Formation energy and density of states near the Fermi level of crystals that contain calcium

Below are the formation energy and density of states near the Fermi level for 10 crystals that contain calcium, calculated with PBE as implemented in GPAW. Unlike the other columns, the mean atomic mass is simply worked out from the formula.

| crystal | structure | formation energy (eV/atom) | DOS within 0.2 eV of the Fermi level (states/eV per atom) | mean atomic mass (u) |
|---|---|---|---|---|
| CaCrB2O6 | R-3 | −2.402 | 0.5 | 20.97 |
| SrCaV2O6 | P4/mmm | −2.684 | 0.3 | 32.56 |
| CaV2PbO6 | P4/mmm | −2.240 | 0.3 | 44.52 |
| CaNi5 | P6/mmm | −0.106 | 1.2 | 55.59 |
| CaCo2Ge2 | I4/mmm | −0.458 | 0.5 | 60.64 |
| CaTa2PbO6 | I-42m | −2.382 | 0.3 | 70.52 |
| CaLu2ZrCu4 | R-3m | −0.154 | 0.8 | 91.93 |
| CaZrGa2Pb2 | Amm2 | −0.243 | 0.6 | 114.19 |
| Ca2Hg3Si | R-3m | −0.231 | 0.5 | 118.34 |
| CaPb3 | Cu3Au type | −0.332 | 0.4 | 165.42 |

As a rough rule in this table, the formation energy is higher for crystals whose density of states near the Fermi level is higher, although not every pair follows it. The trend breaks for CaCrB2O6 relative to CaV2PbO6, where a higher density of states near the Fermi level (0.5 states/eV per atom rather than 0.3 states/eV per atom) comes with a formation energy that is lower, namely −2.402 eV/atom rather than −2.240 eV/atom. For the 4 crystals that contain oxygen, the mean density of states near the Fermi level is 0.3 states/eV per atom. The rest of the table averages 0.7 states/eV per atom.